## Crystals of space group I-42d compared by formation energy and band gap

None of the values below were measured. The formation energy and band gap of these 7 crystals of space group I-42d were calculated with PBEsol in GPAW 26.7.0. Unlike the other columns, the mean atomic mass needs no calculation, since the formula alone fixes it.

| crystal | formation energy (eV/atom) | mean atomic mass (u) | band gap (eV) |
|---|---|---|---|
| WSiC2 | 0.4572 | 58.99 | 0.00 |
| SnPbAs2 | 0.1200 | 118.94 | 0.00 |
| ZnCN2 | -0.0917 | 26.35 | 3.47 |
| ZnCl2 | -1.1863 | 45.43 | 4.02 |
| CuBSe2 | -0.1330 | 58.07 | 1.36 |
| ScCuSe2 | -0.9405 | 66.61 | 1.07 |
| KGaS2 | -1.0240 | 43.24 | 2.50 |

Where the band gap is larger, the formation energy is mostly lower. ZnCN2 and ScCuSe2 go against this tendency. ZnCN2 has the larger band gap (3.47 eV against 1.07 eV), yet its formation energy is higher than that of ScCuSe2: -0.0917 eV/atom compared with -0.9405 eV/atom.